Here we have 8 crystals that contain scandium, and the table gives their effective hole mass and formation energy as we calculate them with r2SCAN in GPAW. The formula alone fixes the mean atomic mass, so that column needs no calculation. Keep in mind that calculations like these cannot show whether every one of these crystals can be made. Some exist only on paper.

| crystal | structure | mean atomic mass (u) | hole mass (mₑ) | formation energy (eV/atom) |
|---|---|---|---|---|
| LaScNb2O8 | I-4 | 41.47 | 1.745 | -3.3552 |
| Sc2TaNbO8 | Cm | 40.98 | 7.404 | -3.2923 |
| Sc2AlInO6 | Cm | 32.77 | 3.416 | -3.0641 |
| Na3ScI4F2 | I4/mmm | 65.95 | 1.911 | -2.1125 |
| YSc4N5 | I4/m | 33.88 | 0.359 | -2.1060 |
| YSc2InN4 | P4mm | 43.71 | 0.416 | -1.5181 |
| YScInN3 | I4mm | 48.45 | 0.406 | -1.3085 |
| ScIn3N4 | Cm | 55.68 | 0.371 | -0.5375 |

- If we compare any two crystals, the one with the larger effective hole mass most often has the lower formation energy.
- Take Sc2AlInO6 and LaScNb2O8. The effective hole mass of Sc2AlInO6 is larger, 3.416 mₑ against 1.745 mₑ, but its formation energy, -3.0641 eV/atom, is higher than that of LaScNb2O8, -3.3552 eV/atom.
- The 3 crystals that contain oxygen have a mean effective hole mass of 4.188 mₑ, and the others have one of 0.693 mₑ.